The table below lists the maximum instantaneous d-shell moment and quasiparticle mass enhancement of 10 crystals that contain tellurium, calculated with PBEsol+DMFT in w2dynamics. The underlying structures are those obtained from an earlier relaxation with r2SCAN. DMFT describes the paramagnet at 600 K. Unlike the other columns, the mean atomic mass is derived from the formula alone and not from the calculations.

| crystal | structure | max. instantaneous moment of a d shell (μB) | mean atomic mass (u) | mass enhancement |
|---|---|---|---|---|
| Hf5TiTe6 | P-62m | 1.7 | 142 | 1.076 |
| PdPtTe4 | P-3m1 | 0.8 | 135 | 1.012 |
| PdPt3Te5Se3 | R3 | 0.8 | 131 | 1.006 |
| NbTe4 | P4/mcc | 1.7 | 121 | 1.061 |
| TiPdTe4 | P-3m1 | 1.6 | 111 | 1.191 |
| CoTe2 | CdI2 type | 1.3 | 105 | 1.169 |
| NiTe2 | CdI2 type | 1.0 | 105 | 1.133 |
| AlCo2AgTe4 | I-42m | 1.7 | 95 | 2.585 |
| TiTe | WC type | 1.7 | 88 | 1.268 |
| MgNi2Te3 | P6_322 | 1.0 | 87 | 1.604 |

In general, the quasiparticle mass enhancement is smaller where the mean atomic mass is higher. The trend does not hold for all pairs. The mean atomic mass of Hf5TiTe6 is higher than that of PdPt3Te5Se3 (142 u against 131 u), but its quasiparticle mass enhancement is larger (1.076 against 1.006). The largest quasiparticle mass enhancement in the table belongs to AlCo2AgTe4 (2.585), whereas the smallest quasiparticle mass enhancement is found for PdPt3Te5Se3 (1.006).